# Data set: mean nearest-neighbour distance, density and formation energy of crystals that contain tantalum

What follows is a table of mean nearest-neighbour distance, density and formation energy for 17 crystals that contain tantalum, computed with GPAW at the revPBE level. No calculation is needed for the mean atomic mass, which is obtained from the composition given by the formula.

```
crystal,structure,mean atomic mass (u),mean nearest-neighbour distance (Å),density (g/cm³),formation energy (eV/atom)
TaW3,Pm-3n,183,2.6511,17.808,0.11
TaCu,NiAs type,122,2.4907,12.098,0.61
TaCu,CsCl type,122,2.7174,13.141,0.20
TaCu,R-3m,122,2.8147,12.697,0.26
TaMo3,Pm-3n,117,2.6386,11.560,0.07
TaNb3,Pm-3n,115,2.7372,10.153,0.05
TiTaMo2,P4/mmm,105,2.7830,10.508,-0.09
TiTaMo2,Heusler,105,2.7823,10.534,-0.10
Ta2VWC2,P3m1,103,2.1412,13.148,-0.47
TaC,P6_3/mmc,96,2.1502,12.009,-0.48
TaNiSi,half-Heusler,89,2.4655,9.633,-0.32
Ta2VMoC2,P3m1,89,2.1397,11.290,-0.48
Ta2NbVC2,P3m1,88,2.1586,10.881,-0.56
ZrTaCN,P3m1,75,2.2496,10.509,-1.00
TiTaCN,P3m1,64,2.1824,9.942,-0.93
TiTaC2,P4/mmm,63,2.2118,9.654,-0.83
LiTaO3,C2/c,47,1.9918,6.093,-2.52
```

The mean atomic masses and formation energies in the table broadly rise together, so that a crystal with a higher mean atomic mass usually also has a higher formation energy. Set against TaCu (NiAs type), TaW3 breaks the pattern: with 183 u its mean atomic mass is higher than the 122 u of TaCu (NiAs type), but with 0.11 eV/atom its formation energy is lower than the 0.61 eV/atom of TaCu (NiAs type). The same kind of departure appears when ZrTaCN is compared with TiTaC2. The mean atomic mass of ZrTaCN is higher, at 75 u versus 63 u, while its formation energy is lower, at -1.00 eV/atom versus -0.83 eV/atom. Of all entries, TaCu (NiAs type) has the highest formation energy, at 0.61 eV/atom, while LiTaO3 has the lowest formation energy, at -2.52 eV/atom.